Calculated values only: band gaps of 10 crystals that contain hafnium, obtained with VASP at the optB86b-vdW level. Geometries come from an earlier relaxation with LDA. The mean atomic mass is not a calculated result. It follows directly from the formula.

```json
[
  {"crystal": "Hf3W3C5N (P31m)", "band gap (eV)": 0.0, "mean atomic mass (u)": 96.75},
  {"crystal": "HfWN2 (P-6m2)", "band gap (eV)": 0.0, "mean atomic mass (u)": 97.59},
  {"crystal": "HfSi2N4 (Pm)", "band gap (eV)": 2.5, "mean atomic mass (u)": 41.53},
  {"crystal": "HfSiGe2O8 (Cmm2)", "band gap (eV)": 2.6, "mean atomic mass (u)": 39.99},
  {"crystal": "Hf3W3C2N4 (P321)", "band gap (eV)": 0.0, "mean atomic mass (u)": 97.25},
  {"crystal": "HfWCN (P31m)", "band gap (eV)": 0.0, "mean atomic mass (u)": 97.09},
  {"crystal": "SrCaHf4Sn2O12 (I4/mmm)", "band gap (eV)": 2.9, "mean atomic mass (u)": 63.55},
  {"crystal": "HfSi4GeN8 (Pm)", "band gap (eV)": 3.0, "mean atomic mass (u)": 33.97},
  {"crystal": "HfWC2 (P-6m2)", "band gap (eV)": 0.0, "mean atomic mass (u)": 96.59},
  {"crystal": "Sr3HfTi2O9 (P-3m1)", "band gap (eV)": 2.3, "mean atomic mass (u)": 45.41}
]
```

Crystals with a higher mean atomic mass mostly have a smaller band gap, though not in every case. SrCaHf4Sn2O12 and HfSi2N4 go against this: SrCaHf4Sn2O12 has the higher mean atomic mass (63.55 u against 41.53 u), yet its band gap is larger, 2.9 eV against 2.5 eV. Mean band gap: 0.0 eV for the 5 crystals that contain tungsten, 2.7 eV for all others.

Some of these crystals exist only on paper. Calculations like these cannot say which ones can be made.